### Computed Fermi velocity and volume per atom for crystals of space group I4/mmm

Below are 10 crystals of space group I4/mmm. The columns give their Fermi velocity and volume per atom. These values come from r2SCAN calculations in the unnamed code.

| crystal | mean Fermi velocity (×10⁵ m/s) | volume per atom (Å³) |
|---|---|---|
| Zr3In | 3.328 | 22.536 |
| ThMn2 | 2.991 | 22.024 |
| Si2Sn | 12.423 | 19.628 |
| Nb2W | 5.376 | 17.213 |
| Ag3Pt | 10.092 | 16.648 |
| TaAs2 | 9.304 | 16.629 |
| AlAg2 | 12.773 | 16.337 |
| PdPt3 | 3.227 | 15.158 |
| Ni2Si | 6.066 | 12.149 |
| Mn2Al | 2.259 | 11.291 |

Zr3In has the largest volume per atom in the table, at 22.536 Å³. Mn2Al has the smallest, at 11.291 Å³. The volume per atom does not follow the Fermi velocity in any clear way here.